We calculated the elastic constant C44 and Debye temperature for 15 crystals of space group R3m that contain carbon using PET-OMAD-S in UPET, and the results are gathered in the table.

| crystal | C44 (GPa) | elastic Debye temperature (K) |
|---|---|---|
| Hf2Ti2CN3 | 190.0 | 610 |
| Si7GeC8 | 146.5 | 1026 |
| Si3SnC4 | 115.9 | 800 |
| Ta3Al2Si2C3 | 86.0 | 464 |
| Zr3CN | 63.7 | 478 |
| HfTaC2 | 54.6 | 322 |
| Si9C | 48.0 | 589 |
| Ta3C2 | 46.5 | 343 |
| HfTiC | 36.4 | 352 |
| TiRuCN | 33.4 | 509 |
| NbSnC2 | 26.6 | 368 |
| Ge4SnPb4C | 15.6 | 172 |
| ZrHfC | 13.0 | 268 |
| ZrSiGeC | 10.2 | 269 |
| LiCSN | 6.0 | 288 |

Crystals with a higher elastic constant C44 tend to have a higher Debye temperature as well, though the trend has exceptions. Compare HfTaC2 with TiRuCN. The elastic constant C44 is 54.6 GPa for HfTaC2 and 33.4 GPa for TiRuCN, so HfTaC2 has the higher elastic constant C44. Even so, its Debye temperature is lower: 322 K against 509 K. For the 5 entries that contain silicon, the Debye temperature averages 630 K. For all other entries the average is 371 K. The Debye temperature spans a range from 172 K for Ge4SnPb4C up to 1026 K for Si7GeC8, which mark the lowest and highest values in the set.